Results for crystals that contain strontium: band gaps

Values of band gaps were calculated for 10 crystals that contain strontium using revPBE in PySCF and are tabulated here. The crystal structures were relaxed with PBEsol before these calculations. No calculation is needed for the mean atomic mass, which is fixed by the formula.

\begin{tabular}{lrrr}
\hline
crystal & structure & band gap (eV) & mean atomic mass (u) \\
\hline
Sr2ZrHfO6 & P4/mmm & 3.57 & 54.1 \\
SrHfO3 & cubic perovskite & 3.85 & 62.8 \\
SrS & rock salt & 2.85 & 59.8 \\
SrZrO3 & cubic perovskite & 3.37 & 45.4 \\
SrSnO3 & cubic perovskite & 1.16 & 50.9 \\
SrCoO3 & cubic perovskite & 0.00 & 38.9 \\
SrTiO3 & cubic perovskite & 1.86 & 36.7 \\
BaSrTi2O6 & Fm-3m & 1.80 & 41.7 \\
BaSrZrHfO6 & Pmmm & 3.45 & 59.1 \\
BaSrTi2O6 & P4/mmm & 1.80 & 41.7 \\
\hline
\end{tabular}

Of the crystals in the table, SrHfO3 has the largest band gap, at 3.85 eV, and SrCoO3 has the smallest band gap, at 0.00 eV. There is a positive tendency: where the mean atomic mass is higher, the band gap is usually larger. The tendency does not hold for SrSnO3 and SrTiO3. Although SrSnO3 has a higher mean atomic mass (50.9 u against 36.7 u), its band gap is smaller (1.16 eV against 1.86 eV). Moving down the group in SrTiO3 1.86 eV, SrZrO3 3.37 eV, SrHfO3 3.85 eV, the band gap grows steadily.